**Results for crystals that contain carbon: effective electron mass and density**

Entries: 16 crystals that contain carbon. Columns: effective electron mass and density, as calculated with r2SCAN+D3(BJ)-ATM in the unnamed plane-wave code.

| crystal | structure | electron mass (mₑ) | density (g/cm³) |
|---|---|---|---|
| SiH9C3Cl | P2_1/m | 0.54 | 1.17 |
| H16C11O2 | P-1 | 1.00 | 1.28 |
| H16C11S2 | P-1 | 2.54 | 1.36 |
| ZnH10C10N2Cl4 | P2_1/c | 4.40 | 1.83 |
| ZnH10C10N2F4 | P2_1/c | 2.62 | 1.94 |
| SnH20Se2C8Cl4 | P2_1/c | 1.73 | 2.15 |
| Te2H16C11 | P-1 | 2.50 | 2.22 |
| TeH5C9ClO | P-1 | 3.08 | 2.34 |
| SnH9C3Br | P2_1/m | 0.57 | 2.35 |
| Si2CO6 | C222 | 0.54 | 2.65 |
| C5Br4 | P2_1/c | 1.66 | 3.25 |
| TeH2C6S2I2 | P-1 | 0.66 | 3.31 |
| Sn2CO6 | C222 | 0.43 | 3.92 |
| Ga4C3 | R-3m | 0.21 | 6.11 |
| Cd2AgCCl | Imma | 0.25 | 6.89 |
| HfAlCN | P3m1 | 0.35 | 8.67 |

The density tends to fall as the effective electron mass rises, with some exceptions. TeH5C9ClO and SiH9C3Cl run against this: TeH5C9ClO has the larger effective electron mass (3.08 mₑ against 0.54 mₑ), yet its density is higher, 2.34 g/cm³ against 1.17 g/cm³. The effective electron mass ranges from 0.21 mₑ for Ga4C3 to 4.40 mₑ for ZnH10C10N2Cl4. These calculations do not show whether all of these crystals can be made, and some exist only on paper.